Listed below are 11 crystals that contain molybdenum together with their mean nearest-neighbour distance and density. These values were obtained from OFR2 calculations in VASP. The values of mean atomic mass were taken from the formulas and are not outputs of the calculations.

| crystal | mean nearest-neighbour distance (Å) | mean atomic mass (u) | density (g/cm³) |
|---|---|---|---|
| Pt5Mo (P-62m) | 2.747 | 178.6 | 19.647 |
| PtMo (Pmma) | 2.722 | 145.5 | 16.145 |
| WMo (P4/mmm) | 2.725 | 139.9 | 14.887 |
| WMo (CsCl type) | 2.726 | 139.9 | 14.894 |
| Pd5Mo (P-62m) | 2.723 | 104.7 | 11.910 |
| Hf2TiMoN2 (Amm2) | 2.090 | 88.1 | 10.803 |
| Mo3PC2 (R32) | 2.243 | 57.1 | 8.085 |
| MoC (WC type) | 2.192 | 54.0 | 8.682 |
| MoB (Cmcm) | 2.082 | 53.4 | 8.642 |
| VMoC (P2/m) | 2.056 | 53.0 | 7.600 |
| Cr2Mo2C3 (C2/m) | 1.994 | 47.4 | 7.500 |

The data indicate that mean atomic mass and mean nearest-neighbour distance tend to increase together. A higher mean atomic mass is mostly accompanied by a larger mean nearest-neighbour distance. The tendency is not followed by PtMo and WMo (P4/mmm). Here PtMo has the higher mean atomic mass, 145.5 u compared with 139.9 u, while its mean nearest-neighbour distance of 2.722 Å is smaller than the value of 2.725 Å for WMo (P4/mmm). The largest mean nearest-neighbour distance in the table belongs to Pt5Mo (2.747 Å). The smallest belongs to Cr2Mo2C3 (1.994 Å).